## Calculated effective electron mass and band gap for crystals that contain hafnium

The table gives calculated effective electron mass and band gap for 6 crystals that contain hafnium. The calculations were done in SIESTA at the optB88-vdW level. The structures we used were relaxed beforehand with a different method, r2SCAN.

```
crystal            structure  electron mass (mₑ)  band gap (eV)
HfSnO3      cubic perovskite               0.257            1.9
HfPbO3      cubic perovskite               0.277            2.5
HfGeO3      cubic perovskite               0.288            1.5
Sr2HfPbO6              Fm-3m               0.328            2.5
SrHfO3      cubic perovskite               0.469            3.7
Ba3HfTi2O9              Amm2               0.854            2.6
```

Most of the time, the crystals whose effective electron mass is larger are also the ones whose band gap is larger. One case that goes against this is HfGeO3 compared with HfSnO3. With an effective electron mass of 0.288 mₑ against 0.257 mₑ, HfGeO3 has the larger effective electron mass, but its band gap of 1.5 eV is smaller than the 1.9 eV of HfSnO3. We can follow a single element down its group in HfGeO3 1.5 eV, HfSnO3 1.9 eV, HfPbO3 2.5 eV. The band gap increases at each step.